# Crystals of space group I-42d that contain antimony: density, band gap and lattice parameter a

Values of density, band gap and lattice parameter a for 8 crystals of space group I-42d that contain antimony are given below. They were calculated with VASP at the r2SCAN level. Unlike the other columns, the mean atomic mass follows directly from the formula.

```
crystal,density (g/cm³),band gap (eV),mean atomic mass (u),a (Å)
BeSnSb2,5.454,0.279,92.81,6.0841
ZnSiSb2,5.083,0.812,84.25,6.0679
CdSnSb2,5.629,0.000,118.66,6.5713
CdSiSb2,5.244,0.537,96.00,6.3487
CuSbN2,6.642,0.000,53.33,4.7492
BSi2Sb,4.230,0.000,47.19,5.3438
MgGeSb2,4.495,0.662,85.11,6.4274
ZnSnSb2,5.624,0.162,106.90,6.3126
```

Crystals with a higher mean atomic mass mostly have a larger lattice parameter a as well. Compare ZnSnSb2 with MgGeSb2. The mean atomic mass is 106.90 u for ZnSnSb2 and 85.11 u for MgGeSb2. The lattice parameter a is 6.3126 Å for ZnSnSb2 and 6.4274 Å for MgGeSb2, so ZnSnSb2 has the smaller lattice parameter a despite its higher mean atomic mass.